Table of band gap and refractive index for crystals that contain nitrogen

Using the unnamed code and r2SCAN, we calculated the band gap and refractive index for 13 crystals that contain nitrogen, and the table shows the results. For the geometry, an earlier relaxation with PBEsol was used. Unlike the other properties, the mean atomic mass needs no calculation beyond simple arithmetic, since it comes straight from the formula.

| crystal | mean atomic mass (u) | band gap (eV) | long-wavelength refractive index |
|---|---|---|---|
| B6PN5 (P31m) | 14 | 3.997 | 2.32 |
| Si3Ge3N8 (Pm) | 30 | 3.810 | 2.09 |
| ScAlN2 (R3m) | 25 | 3.475 | 2.33 |
| MgGeN2 (R-3m) | 31 | 3.009 | 2.40 |
| Zr3Si3N8 (R3) | 34 | 2.904 | 2.55 |
| Zr3Si3N8 (Pm) | 34 | 2.329 | 2.36 |
| Hf3N4 (I-43d) | 84 | 2.228 | 2.45 |
| B2PN (Cm) | 17 | 2.153 | 2.71 |
| Ca2VN3 (C2/c) | 29 | 2.005 | 2.52 |
| Mg3SiGe2P3N3 (P31m) | 32 | 1.792 | 2.63 |
| MgGePN (P3m1) | 35 | 1.671 | 2.67 |
| ZrHf2N4 (R3m) | 72 | 1.135 | 2.89 |
| B6P5N (P31m) | 19 | 0.983 | 2.91 |

Of all the crystals here, B6P5N has the highest refractive index (2.91) and Si3Ge3N8 the lowest (2.09). There is a clear tendency here for a higher refractive index to come with a smaller band gap. The trend does not hold for Zr3Si3N8 (R3) and Hf3N4. With 2.55 against 2.45, Zr3Si3N8 (R3) is the one whose refractive index is higher, but its band gap is larger (2.904 eV against 2.228 eV).